**Calculated density of states near the Fermi level and work function of films with (100) faces**

For 8 films with (100) faces, the density of states near the Fermi level and work function were calculated with rVV10 using VASP and are given below. The structures used here were obtained from an earlier relaxation with r2SCAN.

| crystal | crystal structure | film | DOS within 0.2 eV of the Fermi level (states/eV per atom) | work function (eV) |
|---|---|---|---|---|
| TiSi(100) | Cmmm | 3.6 Å | 1.4 | 3.907 |
| Ta4W(100) | I4/m | 10.9 Å | 1.0 | 4.285 |
| ThOs2Si2(100) | I4/mmm | 8.4 Å | 0.7 | 4.470 |
| HfSi(100) | Pnma | 13.7 Å | 0.6 | 3.206 |
| WGe2(100) | I4/mmm | 8.3 Å | 0.5 | 4.873 |
| NbWSi2Ge2(100) | C2/m | 16.3 Å | 0.5 | 4.356 |
| NiPtSi2(100) | Pmn2_1 | 7.0 Å | 0.4 | 5.007 |
| RuB2(100) | Pmmn | 5.7 Å | 0.4 | 5.223 |

In most cases, the density of states near the Fermi level is lower where the work function is larger. Compared with HfSi(100), Ta4W(100) has a larger work function, 4.285 eV against 3.206 eV, and nevertheless a higher density of states near the Fermi level, 1.0 states/eV per atom against 0.6 states/eV per atom. The work function spans from 3.206 eV for HfSi(100) to 5.223 eV for RuB2(100).